The following table gives calculated values of density of states near the Fermi level, change in volume per atom, substitution energy and distance to the site's neighbours for 13 tin-doped crystals. All calculations used PBE and were run in VASP 6.6.1.

```json
[
  {"crystal": "CoNiSi4", "crystal structure": "R-3m", "defect": "Sn-doped, cell of 24 atoms", "DOS within 0.4 eV of the Fermi level (states/eV per atom)": 0.229, "change in volume (%)": 3.84, "substitution energy (eV)": 1.723, "mean distance to neighbours (Å)": 2.6413},
  {"crystal": "AlCu3", "crystal structure": "Cu3Au type", "defect": "Sn-doped, cell of 32 atoms", "DOS within 0.4 eV of the Fermi level (states/eV per atom)": 0.279, "change in volume (%)": 3.09, "substitution energy (eV)": 1.234, "mean distance to neighbours (Å)": 2.7325},
  {"crystal": "WSi2", "crystal structure": "I4/mmm", "defect": "Sn-doped, cell of 27 atoms", "DOS within 0.4 eV of the Fermi level (states/eV per atom)": 0.149, "change in volume (%)": 2.62, "substitution energy (eV)": 2.278, "mean distance to neighbours (Å)": 2.7189},
  {"crystal": "ZrTiN2", "crystal structure": "R-3m", "defect": "Sn-doped, cell of 28 atoms", "DOS within 0.4 eV of the Fermi level (states/eV per atom)": 0.374, "change in volume (%)": 2.54, "substitution energy (eV)": 6.112, "mean distance to neighbours (Å)": 2.2128},
  {"crystal": "RuSi", "crystal structure": "CsCl type", "defect": "Sn-doped, cell of 32 atoms", "DOS within 0.4 eV of the Fermi level (states/eV per atom)": 0.174, "change in volume (%)": 2.28, "substitution energy (eV)": 2.189, "mean distance to neighbours (Å)": 2.6415},
  {"crystal": "MgAl", "crystal structure": "R-3m", "defect": "Sn-doped, cell of 32 atoms", "DOS within 0.4 eV of the Fermi level (states/eV per atom)": 0.439, "change in volume (%)": 1.57, "substitution energy (eV)": -0.201, "mean distance to neighbours (Å)": 3.1127},
  {"crystal": "Sr2TiTaO6", "crystal structure": "P4/mmm", "defect": "Sn-doped, cell of 40 atoms", "DOS within 0.4 eV of the Fermi level (states/eV per atom)": 0.229, "change in volume (%)": 1.56, "substitution energy (eV)": 5.561, "mean distance to neighbours (Å)": 2.0520},
  {"crystal": "Al8Cu2PtIr", "crystal structure": "C222", "defect": "Sn-doped, cell of 36 atoms", "DOS within 0.4 eV of the Fermi level (states/eV per atom)": 0.398, "change in volume (%)": 1.37, "substitution energy (eV)": 0.683, "mean distance to neighbours (Å)": 3.0506},
  {"crystal": "Pt3SiGe", "crystal structure": "Cmcm", "defect": "Sn-doped, cell of 30 atoms", "DOS within 0.4 eV of the Fermi level (states/eV per atom)": 0.328, "change in volume (%)": 1.28, "substitution energy (eV)": 0.184, "mean distance to neighbours (Å)": 2.7096},
  {"crystal": "ZrHf3N4", "crystal structure": "Pm-3m", "defect": "Sn-doped, cell of 32 atoms", "DOS within 0.4 eV of the Fermi level (states/eV per atom)": 0.316, "change in volume (%)": 1.26, "substitution energy (eV)": 6.252, "mean distance to neighbours (Å)": 2.2883},
  {"crystal": "Nb3Ga", "crystal structure": "Pm-3n", "defect": "Sn-doped, cell of 32 atoms", "DOS within 0.4 eV of the Fermi level (states/eV per atom)": 1.260, "change in volume (%)": 1.11, "substitution energy (eV)": 0.185, "mean distance to neighbours (Å)": 2.9636},
  {"crystal": "Ta", "crystal structure": "bcc", "defect": "Sn-doped, cell of 32 atoms", "DOS within 0.4 eV of the Fermi level (states/eV per atom)": 1.204, "change in volume (%)": 0.49, "substitution energy (eV)": 0.046, "mean distance to neighbours (Å)": 2.9432},
  {"crystal": "PtSb2", "crystal structure": "Pa-3", "defect": "Sn-doped, cell of 24 atoms", "DOS within 0.4 eV of the Fermi level (states/eV per atom)": 0.265, "change in volume (%)": 0.10, "substitution energy (eV)": 0.222, "mean distance to neighbours (Å)": 2.7585}
]
```

As a rule, though not without exception, a crystal with a higher substitution energy has a smaller distance to the site's neighbours. The trend does not hold for every pair. Sn-doped Al8Cu2PtIr has the higher substitution energy (0.683 eV against 0.184 eV), yet its distance to the site's neighbours is larger than that of Sn-doped Pt3SiGe (3.0506 Å against 2.7096 Å).

The substitution energy ranges from -0.201 eV for Sn-doped MgAl to 6.252 eV for Sn-doped ZrHf3N4. Split the table into the 3 crystals that contain platinum and the rest. The mean substitution energy is 0.363 eV for the first group and 2.538 eV for the second. The defects carry no charge. Atoms added or removed are exchanged with the pure elements.